## Computed values of density and volume per atom for crystals of four elements

The following values of density and volume per atom were obtained from PBE+D3(BJ) calculations in VASP for 10 crystals of four elements.

```
crystal           density (g/cm³)  volume per atom (Å³)
CaLuH2N (P-6m2)              3.87                19.851
SrCa2SnF8 (P4mm)             3.93                15.452
LiGaNCl (R3m)                3.97                13.177
NbInP2Br2 (P2/m)             4.88                24.333
AlIn4SbAs4 (I-4)             5.32                28.341
In4TeSeC2 (R3m)              6.09                23.520
LuNbP2I2 (Pm)                6.13                26.346
Nb2TeSe2S (P3m1)             6.44                21.639
BiSb3Te4Se2 (Cm)             6.83                30.209
Bi2TeSeS (R3m)               7.53                28.959
```

Of all crystals listed, Bi2TeSeS has the highest density (7.53 g/cm³), while CaLuH2N has the lowest (3.87 g/cm³). The table shows a tendency for the volume per atom to be larger in crystals whose density is higher. One exception concerns Nb2TeSe2S and AlIn4SbAs4. The density is higher for Nb2TeSe2S (6.44 g/cm³) than for AlIn4SbAs4 (5.32 g/cm³), while the volume per atom of Nb2TeSe2S, at 21.639 Å³, is smaller than that of AlIn4SbAs4, at 28.341 Å³. The tendency is also not followed by LiGaNCl relative to CaLuH2N. At 3.97 g/cm³, the density of LiGaNCl is higher than that of CaLuH2N (3.87 g/cm³), whereas the volume per atom of LiGaNCl, at 13.177 Å³, is smaller than that of CaLuH2N, at 19.851 Å³. The density of a crystal is obtained as the mean atomic mass divided by the volume per atom. In units of u and Å³ the result must be multiplied by 1.6605 to give g/cm³.